### Comparing density and volume per atom among crystals that contain arsenic

Using SevenNet with SevenNet-l3i5, the density and volume per atom were calculated for 17 crystals that contain arsenic, and the results are gathered in the table. Only the mean atomic mass is not computed here. It is fixed by the formula of each crystal.

| crystal | mean atomic mass (u) | density (g/cm³) | volume per atom (Å³) |
|---|---|---|---|
| Li3As (Fm-3m) | 23.9 | 2.8 | 14.4 |
| Ag6AsPO8 (P23) | 55.1 | 6.2 | 14.8 |
| MoAs (Pnma) | 85.4 | 8.6 | 16.5 |
| TaAs (rock salt) | 127.9 | 11.8 | 18.0 |
| In5AsN4 (Imm2) | 70.5 | 6.4 | 18.2 |
| AlBAs2 (P3m1) | 46.9 | 4.1 | 18.9 |
| KAs4BrO6 (P6/mmm) | 42.9 | 3.7 | 19.1 |
| CuAsS (Pnma) | 56.8 | 4.8 | 19.9 |
| NaZnAs (P4/nmm) | 54.4 | 4.3 | 20.9 |
| Ga3BAs4 (R3m) | 65.0 | 5.1 | 21.2 |
| AlBSbAs (P3m1) | 58.6 | 4.6 | 21.2 |
| Ga4AsP3 (Pmm2) | 55.8 | 4.3 | 21.4 |
| Al2SbAs (P-6m2) | 62.7 | 4.8 | 21.5 |
| In2AsN (R3m) | 79.6 | 6.1 | 21.8 |
| GaIn5As5P (Cm) | 87.5 | 5.2 | 28.1 |
| In3As2P (Pmm2) | 87.5 | 5.1 | 28.6 |
| Y2BeAs2Te (P-6m2) | 77.4 | 4.4 | 29.1 |

Broadly, crystals with a higher density also tend to have a higher mean atomic mass. Not every crystal follows this pattern. Compare Ag6AsPO8 and Y2BeAs2Te, whose density values are 6.2 g/cm³ and 4.4 g/cm³, respectively. Although the density of Ag6AsPO8 is higher, its mean atomic mass (55.1 u) is lower than that of Y2BeAs2Te (77.4 u). Density is mean atomic mass divided by volume per atom, so Y2BeAs2Te can be less dense than Ag6AsPO8 despite its heavier atoms. Those atoms simply take up more room, at 29.1 Å³ per atom compared with 14.8 Å³.